## Calculated formation energy, lattice parameter a and lattice parameter b for crystals of space group Pnnm that contain arsenic

The table below lists the formation energy, lattice parameter a and lattice parameter b of 7 crystals of space group Pnnm that contain arsenic, all calculated with PET-OMat-S in UPET 0.3.1.

```
crystal,formation energy (eV/atom),a (Å),b (Å)
CoNiAs2,-0.260,5.0600,6.202
PtAs2,-0.486,4.8632,6.088
OsAs2,-0.205,5.4999,6.271
CoAs2,-0.287,5.1460,5.909
RuAs2,-0.357,5.4679,6.249
NiAs2,-0.257,4.7378,5.840
FeAs2,-0.248,5.3507,5.967
```

Crystals with a larger lattice parameter b mostly have a larger lattice parameter a as well. The tendency does not hold everywhere. Compare CoNiAs2 and FeAs2: the lattice parameter b is 6.202 Å for CoNiAs2 and 5.967 Å for FeAs2, while the lattice parameter a is 5.0600 Å for CoNiAs2 and 5.3507 Å for FeAs2, so the lattice parameter a of CoNiAs2 is smaller. OsAs2 has the largest lattice parameter a here, 5.4999 Å, while NiAs2 has the smallest lattice parameter a, 4.7378 Å.